**Table of estimated Vickers hardness, band gap and transverse speed of sound for crystals that contain silicon**

Each row of the table corresponds to one of 17 crystals that contain silicon and gives its estimated Vickers hardness, band gap and transverse speed of sound. The values were calculated with r2SCAN using the unnamed code.

| crystal | estimated Vickers hardness (GPa) | band gap (eV) | transverse speed of sound (km/s) |
|---|---|---|---|
| Si6GeSn5 (P31m) | 7 | 0.3 | 3.2 |
| SiGe7 (P3m1) | 9 | 0.4 | 3.4 |
| SiGe7 (Pmn2_1) | 9 | 0.3 | 3.4 |
| Si3Ge4Sn (P-43m) | 8 | 0.5 | 3.5 |
| SiGe4 (R-3m) | 9 | 0.7 | 3.5 |
| Si4Ge5Sn (I-4m2) | 8 | 0.4 | 3.6 |
| Si9GeSn2 (Fmm2) | 7 | 0.4 | 3.6 |
| Si3Sn (C2/m) | 8 | 0.4 | 3.8 |
| SiGe (C2/m) | 10 | 0.7 | 4.0 |
| SiGe (Imm2) | 10 | 0.6 | 4.0 |
| Si3Ge (C2/m) | 10 | 0.7 | 4.6 |
| Si3Ge (P2/m) | 10 | 0.7 | 4.6 |
| Si3Ge3N8 (C2) | 21 | 3.5 | 5.4 |
| Si7C (Pm) | 12 | 0.0 | 5.5 |
| Si13C (R3) | 12 | 0.9 | 5.6 |
| Si5GeN8 (I-4) | 23 | 4.3 | 6.3 |
| SiC4 (R-3m) | 43 | 1.3 | 9.2 |

Of all entries, SiC4 has the highest transverse speed of sound, at 9.2 km/s, while Si6GeSn5 has the lowest transverse speed of sound, at 3.2 km/s. A higher transverse speed of sound mostly goes together with a higher estimated Vickers hardness in this set, with some exceptions. Set against SiGe7 (P3m1), Si9GeSn2 breaks the pattern: with 3.6 km/s its transverse speed of sound is higher than the 3.4 km/s of SiGe7 (P3m1), but with 7 GPa its estimated Vickers hardness is lower than the 9 GPa of SiGe7 (P3m1). For the 3 crystals that contain carbon, the mean transverse speed of sound comes to 6.8 km/s, against 4.1 km/s for the other entries.